**Comparing crystals that contain potassium by minimum direct gaps**

In this example, Quantum ESPRESSO 7.5 and TPSS were used to calculate the minimum direct gaps for 6 crystals that contain potassium, and the results are collected in the table below. The structures used here were relaxed beforehand with a different method, PBE. Only the mean atomic mass is not calculated here. It is simply derived from the formula of each crystal.

| crystal | mean atomic mass (u) | minimum direct gap (eV) |
|---|---|---|
| KNbO3 (Amm2) | 36.00 | 3.2 |
| KLiTa2O6 (R3m) | 50.39 | 2.8 |
| KMnI3 (P6_3/mmc) | 94.95 | 2.4 |
| K2PtC2 (P-3m1) | 59.46 | 1.0 |
| KZrCuS3 (Cmcm) | 48.34 | 0.7 |
| K3P (P6_3/mmc) | 37.07 | 0.4 |

Looking down the column, KNbO3 has the largest minimum direct gap in the table (3.2 eV), while K3P has the smallest (0.4 eV). Comparing mean atomic mass and minimum direct gap in this table, no clear relation between the two appears.